For 17 crystals of space group R3 the table gives band gaps. The numbers were calculated with SCAN, run in GPAW 26.7.0. We used structures already relaxed with PBE and did not relax them again. The mean atomic mass column comes from the formula alone, not from the calculations.

```
crystal     mean atomic mass (u)  band gap (eV)
AlGaIn2Se6                    80            0.0
Mn3FeSi4                      42            0.0
Ge7Sn                         78            0.0
GaIn3Se6                      89            0.0
Sc2AlGaSe6                    66            1.2
AlFeBi2O6                     60            1.8
Al3GaS6                       34            2.2
ScIn3O6                       49            2.5
Mg2GeSnO6                     34            2.8
Al2GaInO6                     33            3.5
Sc2GaInO6                     37            3.6
Li2TaNbO6                     38            4.0
Al3InO6                       29            4.1
YScAlInO6                     37            4.2
MgZnSi2O6                     24            5.0
Al3GaO6                       25            5.2
YAl3O6                        27            5.7
```

As the band gap goes up, the mean atomic mass mostly goes down. Take Li2TaNbO6 and Al3GaS6: the band gap is larger for Li2TaNbO6 (4.0 eV against 2.2 eV), but the mean atomic mass is higher (38 u against 34 u). The 11 crystals that contain oxygen have a mean band gap of 3.9 eV. For the others it is 0.6 eV.